Distance to the site's neighbours and change in volume per atom computed for a set of point defects in crystals that contain zinc

Listed below are 9 point defects in crystals that contain zinc with their distance to the site's neighbours and change in volume per atom, all calculated with PBEsol using VASP 6.6.1.

```json
[
  {"crystal": "Cu2ZnSnS4", "crystal structure": "I-4", "defect": "Rh-doped, cell of 32 atoms", "mean distance to neighbours (Å)": 2.2698, "change in volume (%)": -0.345},
  {"crystal": "ZnCdO2", "crystal structure": "P3m1", "defect": "11.1% In", "mean distance to neighbours (Å)": 2.0671, "change in volume (%)": -0.071},
  {"crystal": "Zn3Al2S6", "crystal structure": "R3", "defect": "16.7% P", "mean distance to neighbours (Å)": 2.3262, "change in volume (%)": 0.422},
  {"crystal": "Mg2ZnCdS2O2", "crystal structure": "Pm", "defect": "12.5% N", "mean distance to neighbours (Å)": 2.0376, "change in volume (%)": 0.430},
  {"crystal": "SrZnNF", "crystal structure": "P4/nmm", "defect": "25% La", "mean distance to neighbours (Å)": 2.4233, "change in volume (%)": 0.447},
  {"crystal": "Zn2Cd5S7", "crystal structure": "R3m", "defect": "14.3% As", "mean distance to neighbours (Å)": 2.6326, "change in volume (%)": 1.102},
  {"crystal": "Zn4BeTe4Se", "crystal structure": "R3m", "defect": "Ga-doped, cell of 30 atoms", "mean distance to neighbours (Å)": 2.6937, "change in volume (%)": 1.312},
  {"crystal": "LiZnSb", "crystal structure": "P6_3mc", "defect": "In-doped, cell of 24 atoms", "mean distance to neighbours (Å)": 2.9544, "change in volume (%)": 3.395},
  {"crystal": "ZnHgS2", "crystal structure": "P2", "defect": "16.7% I", "mean distance to neighbours (Å)": 2.9314, "change in volume (%)": 8.438}
]
```

The values of change in volume per atom span from 8.438 % for ZnHgS2 with 16.7% I down to −0.345 % for Rh-doped Cu2ZnSnS4. Crystals with a larger change in volume per atom tend to have a larger distance to the site's neighbours. Compared with Rh-doped Cu2ZnSnS4, Mg2ZnCdS2O2 with 12.5% N goes against the tendency. Its change in volume per atom is larger (0.430 % against −0.345 %), but its distance to the site's neighbours is smaller (2.0376 Å against 2.2698 Å).